**A comparison of volume per atom and density in crystals of space group Pm-3m**

For this report, 11 crystals of space group Pm-3m were studied. Their volume per atom and density, as calculated with PBE in VASP 6.6.1, are shown in the table. The mean atomic mass in the table is not a result of the calculations. It follows directly from the formula of each crystal.

```
crystal   volume per atom (Å³)  density (g/cm³)  mean atomic mass (u)
Hg2H3                    13.20            10.17                  80.8
ZrHg3Sn                  30.69             8.78                 162.3
Ge3Sn2                   30.60             4.94                  91.1
ScSb3S                   31.58             4.65                  88.5
Sc3TeBr                  25.11             4.53                  68.5
Ba2C3                    23.23             4.44                  62.1
La3Al4As                 29.95             4.16                  74.9
TiH3Br                   10.63             4.09                  26.2
CuMoH6                    8.55             4.02                  20.7
Si6C                     14.95             2.86                  25.8
B7Se                     12.69             2.53                  19.3
```

Crystals with a higher mean atomic mass mostly have a larger volume per atom as well, although this is a tendency and not a strict rule. Hg2H3 departs from this tendency: its mean atomic mass is higher than that of Sc3TeBr (80.8 u against 68.5 u), yet its volume per atom is smaller (13.20 Å³ against 25.11 Å³). For the crystals that contain hydrogen, 3 in total, the mean volume per atom is 10.79 Å³. For the rest it is 24.85 Å³.